MACE-MPA-0 calculations in MACE 0.3.16 gave the formation energy, lattice parameter a, Debye temperature and longitudinal speed of sound listed here for 13 crystals of space group P31m that contain oxygen.

```
crystal      formation energy (eV/atom)  a (Å)  elastic Debye temperature (K)  longitudinal speed of sound (km/s)
Li3Al2GaO6                        -2.42  5.365                         588.31                                7.07
Li3AlGa2O6                        -2.20  5.412                         523.58                                6.40
Zn5BeO6                           -1.76  5.524                         457.08                                6.19
MgZn5O6                           -1.77  5.684                         412.67                                6.05
Li4CS6O                           -0.47  5.660                         415.91                                5.77
Mg2Zn3CdO6                        -1.89  5.795                         381.53                                5.72
CaZn5O6                           -1.80  5.846                         365.28                                5.70
Zn5CuO6                           -1.37  5.688                         354.30                                5.57
Mg2Zn9SnO12                       -1.70  5.754                         315.67                                5.35
MgZn3Cd2O6                        -1.61  5.897                         327.34                                5.18
MgZn2Cd3O6                        -1.52  5.945                         306.20                                4.97
Zn6Te5O                           -0.61  7.206                         218.41                                3.73
Na6Te5O                           -0.83  8.208                         134.88                                2.80
```

The highest longitudinal speed of sound belongs to Li3Al2GaO6 at 7.07 km/s, the lowest longitudinal speed of sound to Na6Te5O at 2.80 km/s. Crystals with a higher Debye temperature mostly have a higher longitudinal speed of sound as well. Compare Li4CS6O and MgZn5O6: the Debye temperature of Li4CS6O is higher (415.91 K against 412.67 K), but its longitudinal speed of sound is lower (5.77 km/s against 6.05 km/s). Of the crystals, 3 contain lithium. Their mean longitudinal speed of sound is 6.41 km/s, against 5.13 km/s for the others.